The table below gives gap between filled and empty levels and distance to the site's neighbours for 6 point defects in crystals that contain oxygen, all calculated with PBEsol using the unnamed plane-wave code.

| crystal | crystal structure | defect | gap between filled and empty levels (eV) | mean distance to neighbours (Å) |
|---|---|---|---|---|
| MgZnO2 | P3m1 | Al-doped, cell of 32 atoms | 0.0 | 1.8079 |
| BaNiO2 | Cmcm | 6.25% Al | 0.0 | 1.8538 |
| PbO2 | Pa-3 | 6.25% Ge | 0.0 | 1.9436 |
| YVO4 | I4_1/a | P-doped, cell of 24 atoms | 0.3 | 2.1589 |
| Sc2AlInO6 | R3 | Pb-doped, cell of 40 atoms | 0.1 | 2.2903 |
| NaMgBO3 | C2/c | Pb-doped, cell of 36 atoms | 0.5 | 2.6348 |

Sorting by distance to the site's neighbours puts the crystals roughly, but not exactly, in order of rising gap between filled and empty levels. Pb-doped Sc2AlInO6 does not fit the trend. Compared with P-doped YVO4, its distance to the site's neighbours is larger (2.2903 Å against 2.1589 Å), while its gap between filled and empty levels is smaller (0.1 eV against 0.3 eV).